Computed work function and density of states near the Fermi level for a set of films that contain iridium

Calculated values of the work function and density of states near the Fermi level are presented for 8 films that contain iridium. The calculations were carried out with VASP at the r2SCAN level. Structural relaxation was carried out beforehand at the PBEsol level.

```
crystal,crystal structure,film,work function (eV),DOS within 0.2 eV of the Fermi level (states/eV per atom)
PtIr(010),Pmmn,9.6 Å,5.7,1.4
HfVIr6(111),–,"9 Å, V at the surface",5.1,1.1
AgPt2Ir(010),–,"8 Å, Ag at the surface",4.9,1.0
PdIr(11-20),R-3m,8.2 Å,4.8,1.3
ScIr3(111),Cu3Au type,9.0 Å,4.5,0.9
LiGa2Ir(110),Heusler,10.6 Å,4.4,0.4
IrSn2(111),fluorite,3.7 Å,4.4,0.4
LiBeCuIr(110),F-43m,5.9 Å,3.9,0.4
```

In broad terms, the work function tends to be larger where the density of states near the Fermi level is higher. PdIr(11-20) and HfVIr6(111) run counter to this tendency. The density of states near the Fermi level of PdIr(11-20) (1.3 states/eV per atom) exceeds that of HfVIr6(111) (1.1 states/eV per atom), whereas the work function of PdIr(11-20) (4.8 eV) is smaller than that of HfVIr6(111) (5.1 eV).